Results for crystals that contain oxygen: minimum optical phonon frequency, band gap and maximum zone-centre phonon frequency without LO shift

This table holds calculated minimum optical phonon frequency, band gap and maximum zone-centre phonon frequency without LO shift for 6 crystals that contain oxygen. The method was PBE, run in VASP.

```json
[
  {"crystal": "MgSiO3", "structure": "R32", "min. optical phonon at Γ (cm⁻¹)": 215, "band gap (eV)": 4.8, "max. phonon at Γ, no LO shift (cm⁻¹)": 801.39},
  {"crystal": "ZnSiO3", "structure": "R32", "min. optical phonon at Γ (cm⁻¹)": 76, "band gap (eV)": 3.0, "max. phonon at Γ, no LO shift (cm⁻¹)": 777.54},
  {"crystal": "Zr3GeO8", "structure": "P2/m", "min. optical phonon at Γ (cm⁻¹)": 99, "band gap (eV)": 2.3, "max. phonon at Γ, no LO shift (cm⁻¹)": 751.64},
  {"crystal": "Ta2O5", "structure": "I4/mmm", "min. optical phonon at Γ (cm⁻¹)": -174, "band gap (eV)": 1.7, "max. phonon at Γ, no LO shift (cm⁻¹)": 1021.06},
  {"crystal": "CaTiSeO2", "structure": "P3m1", "min. optical phonon at Γ (cm⁻¹)": 144, "band gap (eV)": 0.7, "max. phonon at Γ, no LO shift (cm⁻¹)": 598.29},
  {"crystal": "AgAuO", "structure": "half-Heusler", "min. optical phonon at Γ (cm⁻¹)": -297, "band gap (eV)": 0.0, "max. phonon at Γ, no LO shift (cm⁻¹)": 76.50}
]
```

In band gap, MgSiO3 leads the table with 4.8 eV. AgAuO comes last with 0.0 eV. The maximum zone-centre phonon frequency without LO shift tends to follow the band gap. It is mostly higher where the band gap is larger. ZnSiO3 and Ta2O5 break the tendency. With 3.0 eV, the band gap of ZnSiO3 is larger than the 1.7 eV of Ta2O5. Its maximum zone-centre phonon frequency without LO shift, 777.54 cm⁻¹, is lower than the 1021.06 cm⁻¹ of Ta2O5. Read negative phonon frequencies in the table as imaginary. Where they occur, the structure is not stable in this form.